Tabulated density of states near the Fermi level, density and lattice parameter b for crystals of space group Fdd2 that contain germanium

In the table that follows, 6 crystals of space group Fdd2 that contain germanium are listed together with their density of states near the Fermi level, density and lattice parameter b, as calculated with r2SCAN in GPAW.

```
crystal  DOS within 0.2 eV of the Fermi level (states/eV per atom)  density (g/cm³)  b (Å)
WSiGe                                                        0.375            11.05  9.048
TaSiGe                                                       0.247            10.08  8.686
TiSiGe                                                       0.344             5.52  8.645
HfSiGe                                                       0.286             9.18  8.984
MoSiGe                                                       0.230             7.65  8.775
VSiGe                                                        0.509             6.18  8.503
```

As a rule, though not without exceptions, the crystals with the higher densities are also those with the larger lattice parameters b. An exception is provided by TaSiGe and HfSiGe. The density is higher for TaSiGe, at 10.08 g/cm³ compared with 9.18 g/cm³, yet the lattice parameter b of TaSiGe is smaller, at 8.686 Å compared with 8.984 Å. At one end of the range lies WSiGe, with a lattice parameter b of 9.048 Å, and at the other end lies VSiGe, with a lattice parameter b of 8.503 Å.